We ran PBEsol calculations in GPAW for 6 crystals of space group P2/m that contain oxygen. The table shows the resulting formation energy, band gap and effective electron mass. The column for mean atomic mass comes from the formula alone.

| crystal | mean atomic mass (u) | formation energy (eV/atom) | band gap (eV) | electron mass (mₑ) |
|---|---|---|---|---|
| BaSrAs4O12 | 39.81 | -1.8152 | 3.4 | 0.454 |
| Hf2GeSnO8 | 56.36 | -2.5898 | 1.9 | 0.350 |
| HfSn3O8 | 55.22 | -2.1978 | 1.6 | 0.249 |
| HfGe4SnO8 | 51.12 | -1.7445 | 1.5 | 0.586 |
| ScInCu2O4 | 43.86 | -1.7530 | 1.4 | 0.666 |
| Cd4SiSnO8 | 51.74 | -1.5335 | 0.6 | 0.161 |

Of all entries, BaSrAs4O12 has the largest band gap, 3.4 eV. Cd4SiSnO8 has the smallest one, 0.6 eV. Where the formation energy is higher, the band gap is usually smaller. BaSrAs4O12 breaks the pattern when set beside Hf2GeSnO8. Its formation energy is higher (-1.8152 eV/atom against -2.5898 eV/atom). Its band gap, however, is larger (3.4 eV against 1.9 eV).

With PBEsol, calculated band gaps usually come out below the measured values.